This entry collects quasiparticle mass enhancement, Sommerfeld coefficient and maximum instantaneous d-shell moment of 15 crystals of space group P-6m2. We calculated everything with PBEsol+DMFT, using w2dynamics. Structures come from an earlier relaxation with r2SCAN. The DMFT results are for the paramagnetic state at 600 K.

| crystal | mass enhancement | Sommerfeld coefficient γ (mJ/(K²·mol of atoms)) | max. instantaneous moment of a d shell (μB) |
|---|---|---|---|
| Cr3W2N5 | 2.056 | 3.843 | 2.542 |
| TaPt6Mo | 1.087 | 1.386 | 1.804 |
| V2W3C5 | 1.177 | 1.409 | 1.749 |
| Mo2P3 | 1.081 | 0.569 | 1.727 |
| W2Mo3N5 | 1.093 | 1.425 | 1.719 |
| WMoN2 | 1.085 | 1.410 | 1.715 |
| W3Mo2C5 | 1.025 | 0.419 | 1.703 |
| VMoN2 | 1.186 | 1.495 | 1.702 |
| WMo3N4 | 1.088 | 1.307 | 1.701 |
| Ti2Ta2VN5 | 1.251 | 1.623 | 1.691 |
| TaMoN2 | 1.089 | 1.319 | 1.682 |
| NbMoN2 | 1.102 | 1.352 | 1.677 |
| GaRu3Ge2 | 1.411 | 6.025 | 1.528 |
| Ti2W3N5 | 1.056 | 0.692 | 1.460 |
| Sr2NiCuP2 | 1.359 | 0.929 | 0.954 |

In this table, Sommerfeld coefficient and maximum instantaneous d-shell moment don't show any clear relation.